# Shear modulus and bulk modulus of crystals that contain yttrium

The table below lists the shear modulus and bulk modulus of 8 crystals that contain yttrium, as calculated with MACE-MPA-0 in MACE 0.3.16. While the other values are calculated, the mean atomic mass is simply obtained from the chemical formula.

```
crystal        structure  shear modulus (GPa)  mean atomic mass (u)  bulk modulus (GPa)
LaYCl6               P-3                15.43                    55                31.4
La3YCl12             P-6                17.20                    58                34.7
YSc3Ga3In2As9       P31m                25.69                    74                72.3
Y3Sb2S             P-3m1                37.43                    90                63.6
Y4Al2Si4SnPb         P-1                37.97                    71                70.2
YN              P6_3/mmc                49.49                    51               104.3
YInN2               R-3m                71.46                    58               139.0
YSc6InN8            Pmm2               136.76                    37               178.8
```

Looking at the shear modulus column, YSc6InN8 stands at the top with 136.76 GPa, whereas LaYCl6, at 15.43 GPa, has the lowest shear modulus of the table. For most pairs of crystals in the table, the one whose shear modulus is higher also has the higher bulk modulus. Not every pair fits the tendency. The shear modulus of Y3Sb2S (37.43 GPa) is higher than that of YSc3Ga3In2As9 (25.69 GPa), but the bulk modulus of Y3Sb2S, 63.6 GPa, is lower than the 72.3 GPa found for YSc3Ga3In2As9. The 3 crystals that contain nitrogen have a mean shear modulus of 85.90 GPa, while the remaining crystals average 26.74 GPa.